Computed effective electron mass, maximum zone-centre phonon frequency without LO shift and minimum optical phonon frequency of crystals of space group Pmm2

The values in the table were obtained from PBEsol calculations in GPAW and cover the effective electron mass, maximum zone-centre phonon frequency without LO shift and minimum optical phonon frequency of 8 crystals of space group Pmm2. The mean atomic mass in the table was not a result of the calculations but followed from the formula of each crystal.

```
crystal      electron mass (mₑ)  mean atomic mass (u)  max. phonon at Γ, no LO shift (cm⁻¹)  min. optical phonon at Γ (cm⁻¹)
Zn3HgTe2Se2                0.04                101.23                                211.40                               26
MgZnTeSe                   0.14                 74.06                                284.46                               54
Zn4TeSe2S                  0.10                 72.39                                288.32                               50
Ga3AlAs4                   0.05                 66.98                                362.09                               68
Al3GaSbAs3                 0.11                 62.15                                369.68                               59
Si4Ge3Sn                   0.27                 56.12                                400.16                               66
Al4As3P                    0.30                 45.46                                413.48                               84
RbYSeO                     0.37                 67.34                                414.37                               40
```

In this set, the effective electron mass was largest for RbYSeO, with 0.37 mₑ, and smallest for Zn3HgTe2Se2, with 0.04 mₑ. The effective electron mass and the maximum zone-centre phonon frequency without LO shift mostly rose together: crystals with a larger effective electron mass generally showed a higher maximum zone-centre phonon frequency without LO shift.

MgZnTeSe did not follow this tendency. Its effective electron mass was larger than that of Ga3AlAs4 (0.14 mₑ against 0.05 mₑ), yet its maximum zone-centre phonon frequency without LO shift was lower, at 284.46 cm⁻¹ against 362.09 cm⁻¹. We compared the 3 crystals that contain tellurium with the rest: their mean effective electron mass was 0.09 mₑ, compared with 0.22 mₑ for the others.